### Table of minimum optical phonon frequencies for crystals of four elements

For 10 crystals of four elements, the minimum optical phonon frequencies were calculated with SevenNet-l3i5, using SevenNet 0.13.0, and are summarised in the table. Mean atomic masses were determined from the formulae and are not outputs of the calculations.

```
crystal     structure  min. optical phonon at Γ (cm⁻¹)  mean atomic mass (u)
CsScTeSe         Pmm2                               32                 96.11
La2MnFeSi2      P-4m2                               80                 74.13
MgMnCo2Ag2     P2_1/m                               60                 68.81
TiSnPb2O6       Fm-3m                             −108                 67.70
LaTa2AgO7      P4/mmm                              −71                 65.52
CaSn2PbO6       Fm-3m                             −215                 58.07
FeNiRu2Si8        R3m                               73                 45.11
CrMoCN           P3m1                              123                 43.49
Na2Nb2S3O3         R3                              −44                 37.60
Mg2Zn2OF6        Pmmn                              −62                 28.12
```

Of the crystals listed, CrMoCN has the highest minimum optical phonon frequency, at 123 cm⁻¹, and CaSn2PbO6 the lowest, at −215 cm⁻¹. For the crystals listed, the mean atomic mass shows no clear dependence on the minimum optical phonon frequency. Averaged over the 5 crystals that contain oxygen, the minimum optical phonon frequency is −100 cm⁻¹. For the remaining crystals the average is 74 cm⁻¹. Negative entries in the phonon frequency table stand for imaginary frequencies, which indicate that the structure is not stable in the form given. These results do not show that every crystal listed can be made. Some of them exist only on paper.